A table of crystals of space group Imm2 with their density of states near the Fermi level, mean nearest-neighbour distance and band gap

In this exercise we examine 7 crystals of space group Imm2. The table reports their density of states near the Fermi level, mean nearest-neighbour distance and band gap, each calculated with r2SCAN as implemented in VASP 6.6.1.

| crystal | DOS within 0.2 eV of the Fermi level (states/eV per atom) | mean nearest-neighbour distance (Å) | band gap (eV) |
|---|---|---|---|
| Nb2CrCN2 | 0.42 | 2.147 | 0.000 |
| CsLaAs | 0.78 | 3.135 | 0.000 |
| Ag3Sn | 0.27 | 2.921 | 0.000 |
| TaNb2CN2 | 0.26 | 2.166 | 0.000 |
| Ga2BSb2As | 0.05 | 2.342 | 0.000 |
| Hf2Ti2WN5 | 0.44 | 2.167 | 0.000 |
| Au2GeSe3 | 0.26 | 2.459 | 0.000 |

Of the crystals in the table, CsLaAs has the largest mean nearest-neighbour distance, at 3.135 Å, and Nb2CrCN2 the smallest, at 2.147 Å. No clear tendency links the density of states near the Fermi level with the mean nearest-neighbour distance in this set of crystals.